This table covers 11 crystals of space group P-3m1 that contain nitrogen. For each crystal it gives the electronic permittivity and elastic constant C44. The values come from calculations with PBEsol in Quantum ESPRESSO.

```
crystal     electronic relative permittivity  C44 (GPa)
Ti2CN4                                 10.38       12.8
Zr2CN4                                  7.05       15.1
Hf2CN4                                  6.42       16.1
Li6I3N                                  4.75       20.1
Li6NCl3                                 3.56       24.8
SrCa2N2                                 6.14       49.4
Y2InN3                                  9.13       80.6
Sc2Ga3InN6                              9.16       93.9
Li2ZrN2                                 7.69      108.4
Sc2Al3InN6                              7.76      136.2
Al2GaN3                                 5.95      163.5
```

Ti2CN4 has the highest electronic permittivity, with 10.38. Li6NCl3 has the lowest, with 3.56. For these crystals, knowing the electronic permittivity does not help to guess the elastic constant C44. The mean electronic permittivity is 5.33 for the 3 crystals that contain lithium. It is 7.75 for the others. The series Ti2CN4 10.38, Zr2CN4 7.05, Hf2CN4 6.42 replaces one element by the next one down the group. Each step lowers the electronic permittivity.